# Calculated minimum direct gaps for crystals that contain gallium

This table lists the minimum direct gaps of 7 crystals that contain gallium, as calculated with HSE06 in the unnamed plane-wave code. The crystal structures had been relaxed with r2SCAN+D3(BJ) before these calculations. Unlike the other columns, the mean atomic mass comes directly from the formula.

```
crystal        structure  mean atomic mass (u)  minimum direct gap (eV)
GaInTeSe           P-6m2                 97.78                     1.04
GaTlSeS            P-6m2                 96.28                     0.64
GaHgSeS            P-6m2                 95.34                     0.72
AlGa2Tl3Se3S3         Cm                 92.72                     0.93
GaInSeS            P-6m2                 73.89                     1.62
AlGa2In3Se3S3         Cm                 70.33                     1.68
Li3AlGa2Se3S3         Cm                 43.36                     1.96
```

Of all entries, Li3AlGa2Se3S3 has the largest minimum direct gap, at 1.96 eV, and GaTlSeS the smallest, at 0.64 eV. As a rule, a larger minimum direct gap goes with a lower mean atomic mass in this table, though not in every case. Not every pair follows this. For GaInTeSe, the minimum direct gap is larger than for GaHgSeS (1.04 eV against 0.72 eV), but the mean atomic mass is higher (97.78 u against 95.34 u). These results do not establish that all of the crystals can be made, and some exist only on paper.